## Overview of the calculated density of states near the Fermi level, work function and mean nearest-neighbour distance of films that contain zirconium

The density of states near the Fermi level, work function and mean nearest-neighbour distance reported here for 12 films that contain zirconium are calculated values. They were obtained with VASP, using PBE.

| crystal | crystal structure | film | DOS within 0.2 eV of the Fermi level (states/eV per atom) | work function (eV) | mean nearest-neighbour distance (Å) |
|---|---|---|---|---|---|
| Zr3Al(111) | – | 8 Å, Al at the surface | 1.8 | 4.0 | 3.0203 |
| Zr2Ag(001) | I4/mmm | 18.2 Å | 1.1 | 3.7 | 3.0173 |
| Zr9AlCd2(111) | – | 8 Å, Cd at the surface | 1.5 | 4.0 | 3.0168 |
| ZrIr3(111) | Cu3Au type | 4.6 Å | 0.8 | 4.4 | 2.6879 |
| ZrNbZn2(010) | Amm2 | 6.3 Å | 1.1 | 3.6 | 2.6273 |
| Zr2Fe3Rh5(110) | – | 11 Å, Zr at the surface | 1.0 | 3.9 | 2.5994 |
| Zr3Ru2WSi3(010) | Amm2 | 5.9 Å | 1.0 | 3.9 | 2.5664 |
| Zr2Al3Ir3(100) | – | 8 Å, Ir at the surface | 0.7 | 4.1 | 2.5612 |
| ZrC(001) | rock salt | 11.8 Å | 0.2 | 4.1 | 2.3074 |
| ZrHf2C3(110) | – | 10 Å, Zr at the surface | 0.3 | 3.3 | 2.2345 |
| ZrHfN2(010) | C2/m | 4.8 Å | 0.7 | 3.5 | 2.2079 |
| ZrNbC2(001) | – | 9 Å, Nb at the surface | 0.2 | 3.9 | 2.1817 |

The mean nearest-neighbour distances and densities of states near the Fermi level in the table are broadly correlated: crystals with a larger mean nearest-neighbour distance mostly show a higher density of states near the Fermi level. One deviation from the trend is found when ZrC(001) is compared with ZrHfN2(010): with a larger mean nearest-neighbour distance (2.3074 Å against 2.2079 Å), ZrC(001) nevertheless has a density of states near the Fermi level that is lower (0.2 states/eV per atom against 0.7 states/eV per atom). When the crystals are divided according to whether they contain carbon, the mean density of states near the Fermi level is 0.2 states/eV per atom for the 3 that do and 1.1 states/eV per atom for those that do not.